**Crystals of space group P4mm: calculated band gaps**

We calculated the band gaps of 7 crystals of space group P4mm with HSE06 in VASP, and the table collects the results. A relaxation with rev-vdW-DF2 preceded these calculations and fixed the structures. The mean atomic mass needs no calculation beyond the formula itself.

| crystal | band gap (eV) | mean atomic mass (u) |
|---|---|---|
| Cd4TeSeS2 | 0.00 | 90 |
| RuBiO3 | 0.00 | 72 |
| Ge4TeSe3 | 0.58 | 82 |
| Mg3CdS4 | 1.50 | 39 |
| ZnSn3O4 | 1.72 | 61 |
| CdPbO2 | 2.48 | 88 |
| ZrHf2Pb3O9 | 3.30 | 81 |

Sorting the crystals by mean atomic mass gives no clear pattern in their band gap. Ge4TeSe3 and ZrHf2Pb3O9 show that a similar mean atomic mass need not mean a similar band gap. The mean atomic masses are 82 u and 81 u, the band gaps 0.58 eV and 3.30 eV.